## Electron affinity, band gap and ionisation energy of films with (001) faces

Using VASP 6.6.1 with HSE06, the electron affinity, band gap and ionisation energy were calculated for 10 films with (001) faces, and the results are collected in the table below. The crystal structures used here had been relaxed beforehand with a different method, PBEsol.

| crystal | crystal structure | film | electron affinity (eV) | band gap (eV) | ionisation energy (eV) |
|---|---|---|---|---|---|
| AlGaSi2O7(001) | – | 9 Å, Ga at the surface | 2.18 | 5.77 | 7.94 |
| LaTaO4(001) | P2_1/c | 11.5 Å | 1.25 | 5.42 | 6.67 |
| CsI(001) | rock salt | 15.3 Å | 1.25 | 4.92 | 6.16 |
| ScNbO4(001) | P2/c | 10.1 Å | 3.19 | 4.60 | 7.79 |
| TiO2(001) | – | 14 Å, O at the surface | 3.48 | 4.12 | 7.60 |
| HfTiO4(001) | P2/c | 10.1 Å | 3.31 | 3.71 | 7.01 |
| Ti3SO5(001) | – | 14 Å, S at the surface | 4.73 | 3.14 | 7.87 |
| Zn3W3S4O8(001) | – | 7 Å, S at the surface | 4.74 | 2.77 | 7.51 |
| InS(001) | Pnnm | 3.9 Å | 3.73 | 2.21 | 5.93 |
| PbSe(001) | rock salt | 9.2 Å | 3.53 | 1.19 | 4.71 |

If the table is split, the 3 crystals that contain sulfur give a mean electron affinity of 4.40 eV, and the remaining crystals give 2.60 eV. The band gap and the electron affinity tend to move in opposite directions, so a larger band gap usually comes with a smaller electron affinity. Ti3SO5(001) and PbSe(001) go against this tendency. Ti3SO5(001) has the larger band gap of the two (3.14 eV against 1.19 eV), but its electron affinity (4.73 eV) is larger than that of PbSe(001) (3.53 eV).